## Band gap and volume per atom of crystals of space group C2/m that contain germanium

The table below lists the band gap and volume per atom of 9 crystals of space group C2/m that contain germanium, calculated with PBE in CP2K.

```
crystal   band gap (eV)  volume per atom (Å³)
SiGeSn            0.000                 26.53
Ge2SnSe3          0.000                 24.66
Zr2Si3Ge          0.000                 17.31
ReGe2             0.000                 16.51
Pt3Ge             0.000                 15.76
Ti2SiGe           0.000                 15.51
In4GeO8           0.810                 14.23
Ga4GeO8           1.808                 11.48
Al4GeO8           3.579                 10.23
```

The volume per atom and the band gap tend to move in opposite directions: a larger volume per atom usually comes with a smaller band gap. Of all entries, Al4GeO8 has the smallest volume per atom at 10.23 Å³, and SiGeSn the largest at 26.53 Å³. Averaged over the 3 crystals that contain oxygen, the volume per atom is 11.98 Å³, compared with 19.38 Å³ for the rest.